## Mean nearest-neighbour distance, minimum direct gap and ionisation energy for a set of films that contain sulfur

Using r2SCAN in the unnamed code, I worked out the mean nearest-neighbour distance, minimum direct gap and ionisation energy for 13 films that contain sulfur, and these calculated values make up the table below.

| crystal | crystal structure | film | mean nearest-neighbour distance (Å) | minimum direct gap (eV) | ionisation energy (eV) |
|---|---|---|---|---|---|
| Na2In3AgS6(010) | C2/m | 5.7 Å | 2.5643 | 1.041 | 4.377 |
| In4CdSb4S(11-20) | R3m | 4.5 Å | 2.6864 | 1.695 | 5.113 |
| SrS3(010) | Aea2 | 4.0 Å | 2.3133 | 1.849 | 4.881 |
| Li2S(110) | antifluorite | 10.1 Å | 2.4145 | 3.967 | 5.650 |
| Ag2GeTeS2(010) | Imm2 | 5.9 Å | 2.3545 | 0.671 | 5.174 |
| ScTlS2(11-20) | P6_3/mmc | 7.5 Å | 2.6106 | 2.085 | 4.974 |
| PbS(001) | rock salt | 14.9 Å | 2.8347 | 1.081 | 4.426 |
| Zn2Cd2HgS5(11-20) | R3m | 4.0 Å | 2.3482 | 2.457 | 6.174 |
| Zn7Al7As2P5S7(11-20) | – | 13 Å, As at the surface | 2.3042 | 2.422 | 6.017 |
| Ag2SO3(001) | P2_1/c | 14.1 Å | 1.7720 | 2.978 | 6.207 |
| Mg2CdSeS2(100) | Cmc2_1 | 6.2 Å | 2.4215 | 3.231 | 6.322 |
| InAgS2(010) | Pna2_1 | 16.3 Å | 2.4701 | 1.326 | 6.027 |
| Mg2Hg2SeS3(11-20) | R3m | 4.2 Å | 2.3922 | 2.857 | 6.288 |

On the whole, crystals with a higher ionisation energy also have a larger minimum direct gap, although the pattern is not perfect. Ag2GeTeS2(010) goes against this. Its ionisation energy is higher than that of SrS3(010) (5.174 eV against 4.881 eV), yet its minimum direct gap is smaller (0.671 eV against 1.849 eV).